Calculated effective hole mass and minimum direct gap of crystals that contain sodium

The following values of effective hole mass and minimum direct gap were calculated for 19 crystals that contain sodium with PBEsol, using SIESTA. No calculation is involved in the mean atomic mass, which is determined by the formula.

\begin{tabular}{lrrrr}
\hline
crystal & structure & hole mass (mₑ) & mean atomic mass (u) & minimum direct gap (eV) \\
\hline
Na2HCl & R-3m & 1.94 & 21 & 4.0 \\
NaSi & C2/c & 0.61 & 26 & 1.2 \\
Na2PdF6 & Fm-3m & 3.22 & 30 & 1.9 \\
NaLi2Sb & Heusler & 0.23 & 40 & 1.7 \\
Na2WO4 & spinel & 4.21 & 42 & 5.0 \\
Na4LiBr5 & I4/mmm & 1.18 & 50 & 4.2 \\
Na2CdSnS4 & I-42m & 0.80 & 51 & 2.1 \\
NaMg2AlSe4 & I-42m & 0.51 & 52 & 2.4 \\
NaMgSb & P4/nmm & 0.39 & 56 & 1.2 \\
Na2Se3 & Cmc2\_1 & 0.50 & 57 & 0.6 \\
NaScTeS & R3m & 0.31 & 57 & 1.1 \\
Cs2NaGaCl6 & P4/mmm & 1.70 & 57 & 0.9 \\
NaCaBr3 & cubic perovskite & 1.37 & 61 & 3.5 \\
CsNaSn2Cl6 & P4/mmm & 0.06 & 61 & 0.5 \\
NaLi2Bi & Heusler & 0.10 & 61 & 0.5 \\
NaLaHf2O6 & I-42m & 1.14 & 61 & 4.0 \\
CsNaS & P4/nmm & 1.21 & 63 & 2.7 \\
NaBiS2 & P-6m2 & 0.72 & 74 & 1.7 \\
Na2CdSnSe4 & I-42m & 0.62 & 74 & 1.5 \\
\hline
\end{tabular}

The effective hole mass is mostly larger where the minimum direct gap is larger, though not in every case. The tendency does not hold for NaMg2AlSe4 and Cs2NaGaCl6. Although NaMg2AlSe4 has the larger minimum direct gap, 2.4 eV compared with 0.9 eV, its effective hole mass of 0.51 mₑ is smaller than the 1.70 mₑ of Cs2NaGaCl6. Na2WO4 shows the largest effective hole mass, 4.21 mₑ, while CsNaSn2Cl6 shows the smallest effective hole mass, 0.06 mₑ. Whether every crystal listed here can be synthesized is not shown by calculations of this kind. Some are known only as hypothetical structures.